Calculations with MACE-MPA-0+D3(BJ), run in MACE 0.3.16, supplied the mean nearest-neighbour distance and surface energy of the 10 films that contain magnesium collected in the table below.

```
crystal          crystal structure    film  mean nearest-neighbour distance (Å)  surface energy (J/m²)
MgGeO3(100)                   C2/m   5.3 Å                                 1.88                  1.075
MgZn3O4(010)                  Amm2   4.0 Å                                 1.96                  2.642
MgZn2O3(010)                  Imm2  19.4 Å                                 1.96                  1.278
Mg2Zn3O5(100)                 C2/m  13.6 Å                                 2.08                  1.378
MgBi2O6(100)              P4_2/mnm   7.3 Å                                 2.08                  1.011
Mg5ZnO6(010)                  Cmmm   6.3 Å                                 2.11                  1.231
MgZnPI(11-20)                 P3m1   8.5 Å                                 2.41                  0.430
MgSiSb2(010)                Pna2_1  13.5 Å                                 2.62                  0.587
MgHgTeSe(11-20)                R3m   9.0 Å                                 2.65                  0.339
MgZnTe2(11-20)                 R3m  11.0 Å                                 2.66                  0.427
```

In most cases, the crystals with the higher surface energy turn out to be the ones with the smaller mean nearest-neighbour distance. The trend does not always hold. Mg2Zn3O5(100) has a higher surface energy than MgGeO3(100) (1.378 J/m² against 1.075 J/m²), yet its mean nearest-neighbour distance is larger: 2.08 Å compared with 1.88 Å. Averaged over the 6 crystals that contain oxygen, the surface energy comes to 1.436 J/m². The remaining crystals average 0.446 J/m². MgHgTeSe(11-20) has the lowest surface energy in the table (0.339 J/m²), and MgZn3O4(010) the highest (2.642 J/m²).